A survey of density and mean nearest-neighbour distance in crystals that contain scandium

For 10 crystals that contain scandium we collect here the density and mean nearest-neighbour distance, obtained from calculations with PET-OMat-S in UPET. The mean atomic mass is included for reference. It comes from the formula, not from the calculations.

```
crystal             mean atomic mass (u)  density (g/cm³)  mean nearest-neighbour distance (Å)
Y2Sc2AlN5 (I4mm)                    36.5              4.8                                 2.16
ScZrNi3Ru3 (P-4m2)                  76.9              9.0                                 2.69
YScAlN3 (C2/m)                      33.8              4.8                                 2.16
Sc2Ti2O7 (C2/m)                     27.1              3.3                                 1.89
Sc2ZnIr (Heusler)                   86.9              8.2                                 2.84
Sc3BN4 (C2/m)                       25.2              4.0                                 2.04
Sc2Al2InN5 (R-3m)                   32.9              5.2                                 2.18
BaSc2HfO6 (P4/mmm)                  50.2              6.3                                 2.15
Ca2ScMnBi4 (P-4m2)                 127.0              7.2                                 3.13
ScNbPb2O6 (P4/mmm)                  64.8              7.7                                 2.17
```

There is a general tendency for the density to be higher where the mean atomic mass is higher. A counterexample is provided by Ca2ScMnBi4 and ScZrNi3Ru3. With a mean atomic mass of 127.0 u, Ca2ScMnBi4 lies above ScZrNi3Ru3 at 76.9 u, but its density, at 7.2 g/cm³, is lower than the 9.0 g/cm³ found for ScZrNi3Ru3. Density is the mean atomic mass divided by the volume per atom. For Ca2ScMnBi4 the heavier atoms are outweighed by the larger volume, 29.14 Å³ compared with 14.17 Å³ for ScZrNi3Ru3, and so Ca2ScMnBi4 is less dense. In this set, no crystal exceeds ScZrNi3Ru3 in density (9.0 g/cm³), and none falls below Sc2Ti2O7 (3.3 g/cm³).